### Computed formation energy, volume per atom and density for a set of crystals that contain copper

For 13 crystals that contain copper we collect here the formation energy, volume per atom and density, obtained from calculations with r2SCAN in VASP. Only the mean atomic mass is not a calculated quantity here. It is determined by the chemical formula.

| crystal | formation energy (eV/atom) | mean atomic mass (u) | volume per atom (Å³) | density (g/cm³) |
|---|---|---|---|---|
| YCuO2 (P6_3/mmc) | -2.642 | 46.11 | 15.3 | 5.0 |
| K3NaCuCl6 (R-3m) | -1.730 | 37.87 | 28.1 | 2.2 |
| AlCuPt2 (P4/mmm) | -0.754 | 120.17 | 13.8 | 14.5 |
| TiCu4GeSe6 (Cm) | -0.491 | 70.71 | 21.6 | 5.4 |
| CdCu2SnSe2S2 (C2) | -0.486 | 72.53 | 22.8 | 5.3 |
| ZnCuS4 (P2_1/c) | -0.351 | 42.86 | 16.8 | 4.2 |
| CuSe (Cmcm) | -0.192 | 71.26 | 19.7 | 6.0 |
| CuAgS (Cmcm) | -0.189 | 67.83 | 18.3 | 6.1 |
| In3Cu2Au2Sn (Pmm2) | -0.087 | 123.03 | 19.6 | 10.4 |
| Al5Cu (P4/mmm) | -0.059 | 33.08 | 15.0 | 3.7 |
| Fe4NiCu2Pt (Amm2) | -0.024 | 75.53 | 12.2 | 10.3 |
| FeCu3 (Cu3Au type) | 0.221 | 61.62 | 11.9 | 8.6 |
| CuAgSn2 (P3m1) | 0.275 | 102.21 | 20.8 | 8.2 |

Of the crystals in the table, AlCuPt2 has the highest density, at 14.5 g/cm³, and K3NaCuCl6 the lowest, at 2.2 g/cm³. On the whole, the mean atomic mass is higher in crystals whose density is higher, although not in every case. Compare FeCu3 with CdCu2SnSe2S2. Although FeCu3 has the higher density (8.6 g/cm³ versus 5.3 g/cm³), its mean atomic mass of 61.62 u is lower than that of CdCu2SnSe2S2, which is 72.53 u. The atoms of CdCu2SnSe2S2 are heavier than those of FeCu3, yet CdCu2SnSe2S2 is the less dense crystal. This is because each atom of CdCu2SnSe2S2 occupies 22.8 Å³, while in FeCu3 it occupies 11.9 Å³.